In this example, VASP and r2SCAN were used to calculate the volume per atom and density of states near the Fermi level for 19 crystals of three elements, and the results are collected in the table below.

| crystal | volume per atom (Å³) | DOS within 0.2 eV of the Fermi level (states/eV per atom) |
|---|---|---|
| NiBiO3 (cubic perovskite) | 10.8 | 0.23 |
| VPbO3 (cubic perovskite) | 11.7 | 0.30 |
| TiGaNi2 (Heusler) | 12.4 | 0.79 |
| AlNi2Au (F-43m) | 12.9 | 0.59 |
| Cr3Mo3Si2 (R32) | 13.0 | 0.59 |
| W2Si3Ge (Amm2) | 13.8 | 0.08 |
| LiPt3B (P6/mmm) | 14.3 | 0.29 |
| Ti2GaB (P6_3/mmc) | 14.7 | 0.57 |
| HfGaNi (P-62m) | 15.1 | 0.28 |
| Hf3Ga2Cu4 (P-62m) | 15.5 | 0.45 |
| Nb2AlCu (Pmmm) | 15.8 | 0.56 |
| Si2GeC (R3m) | 15.9 | 0.06 |
| Ta2NbP3 (P-6) | 17.9 | 0.38 |
| Ge2Sn5C3 (P3m1) | 20.7 | 0.16 |
| LuCdGe (P6_3mc) | 21.1 | 0.35 |
| LiErHg2 (Heusler) | 21.9 | 1.24 |
| In2AuSn2 (C2/c) | 25.0 | 0.41 |
| SiGe2Pb (P-4m2) | 26.0 | 0.06 |
| LaGa3Te4 (I422) | 28.3 | 0.36 |

If we average separately, the 5 crystals that contain germanium reach a mean density of states near the Fermi level of 0.14 states/eV per atom, and the rest reach 0.50 states/eV per atom. Next, look at density of states near the Fermi level against volume per atom. Here the values do not follow any clear pattern.